For 9 films that contain nickel, we calculated the work function and density of states near the Fermi level with revPBE, using VASP, and the results are collected in the table below. The crystal structures used here had been relaxed beforehand with a different method, PBE.

```json
[
  {"crystal": "NiCu(11-20)", "crystal structure": "R-3m", "film": "7.5 Å", "work function (eV)": 4.3, "DOS within 0.2 eV of the Fermi level (states/eV per atom)": 1.006},
  {"crystal": "Ni2Pd(11-20)", "crystal structure": "P-3m1", "film": "6.6 Å", "work function (eV)": 4.4, "DOS within 0.2 eV of the Fermi level (states/eV per atom)": 1.771},
  {"crystal": "CoNiW2(110)", "crystal structure": "Pmmm", "film": "10.9 Å", "work function (eV)": 5.0, "DOS within 0.2 eV of the Fermi level (states/eV per atom)": 0.935},
  {"crystal": "FeNi3(111)", "crystal structure": "Cu3Au type", "film": "6.1 Å", "work function (eV)": 4.9, "DOS within 0.2 eV of the Fermi level (states/eV per atom)": 0.922},
  {"crystal": "NiPt(101)", "crystal structure": "P4/mmm", "film": "17.4 Å", "work function (eV)": 5.1, "DOS within 0.2 eV of the Fermi level (states/eV per atom)": 1.487},
  {"crystal": "NiSi(100)", "crystal structure": "Pnma", "film": "5.2 Å", "work function (eV)": 4.8, "DOS within 0.2 eV of the Fermi level (states/eV per atom)": 0.732},
  {"crystal": "FeNi(100)", "crystal structure": "C2/m", "film": "16.5 Å", "work function (eV)": 4.7, "DOS within 0.2 eV of the Fermi level (states/eV per atom)": 0.985},
  {"crystal": "NiGe(100)", "crystal structure": "Pnma", "film": "10.8 Å", "work function (eV)": 4.5, "DOS within 0.2 eV of the Fermi level (states/eV per atom)": 0.459},
  {"crystal": "Al2NiCu(110)", "crystal structure": "P4/mmm", "film": "8.3 Å", "work function (eV)": 4.6, "DOS within 0.2 eV of the Fermi level (states/eV per atom)": 0.378}
]
```

Across these crystals, knowing the work function says little about the density of states near the Fermi level. The largest work function in the table belongs to NiPt(101) (5.1 eV), and the smallest belongs to NiCu(11-20) (4.3 eV).